SIESTA 5.4.2 calculations with optB88-vdW gave the maximum atomic spin moment and maximum gap near the Fermi level of the 11 point defects in crystals that contain oxygen in the table. Relaxation of the structures had been done earlier, with r2SCAN.

```
crystal        crystal structure                              defect  max. spin moment of an atom (μB)  max. gap near the Fermi level (eV)
SrZrO3                      Pnma          In-doped, cell of 40 atoms                              0.09                               3.723
BPO4                         I-4          Cd-doped, cell of 30 atoms                              0.09                               5.116
K3TaO8                     I-42m          Ti-doped, cell of 48 atoms                              0.14                               2.759
K6MgO4                    P6_3mc  K-on-Mg antisite, cell of 44 atoms                              0.21                               1.918
SrTiO3                    I4/mcm          Ba-doped, cell of 40 atoms                              0.27                               1.466
Ba2SnO4                     Pbam          Ga-doped, cell of 28 atoms                              0.34                               2.399
MgO                    rock salt          Ag-doped, cell of 32 atoms                              0.41                               3.113
V2O5                        Pmmn          Ru-doped, cell of 28 atoms                              0.50                               0.780
YNbO4                       P2/c           W-doped, cell of 24 atoms                              0.64                               2.947
Ba4Zr2HfTiO12               I4mm                             4.17% N                              0.74                               1.697
HfO2                      Pca2_1        Hf vacancy, cell of 23 atoms                              0.85                               3.829
```

The largest maximum gap near the Fermi level belongs to Cd-doped BPO4, at 5.116 eV, and the smallest maximum gap near the Fermi level to Ru-doped V2O5, at 0.780 eV. No pattern connecting maximum gap near the Fermi level and maximum atomic spin moment emerges from this table.